The formation energy, band gap and lattice parameter a of crystals of space group Imma that contain oxygen

The table lists the formation energy, band gap and lattice parameter a of 9 crystals of space group Imma that contain oxygen, calculated with r2SCAN in VASP.

```
crystal    formation energy (eV/atom)  band gap (eV)  a (Å)
WMoO6                         −2.1919          0.481   7.49
SrSnO3                        −2.5453          2.502   5.73
LaZrNO2                       −3.0637          2.288   5.79
BaZrTi2O7                     −3.3554          2.877   6.94
ScAlO3                        −3.5405          3.998   5.12
YAlO3                         −3.6796          4.949   5.20
LaAlO3                        −3.6876          4.240   5.36
La2HfTiO7                     −3.7957          3.551   7.48
YScO3                         −3.8332          4.162   5.62
```

The largest band gap belongs to YAlO3 (4.949 eV), the smallest to WMoO6 (0.481 eV). Crystals with a larger band gap tend to have a lower formation energy. Compared with La2HfTiO7, YAlO3 has a larger band gap, 4.949 eV against 3.551 eV, and nevertheless a higher formation energy, −3.6796 eV/atom against −3.7957 eV/atom.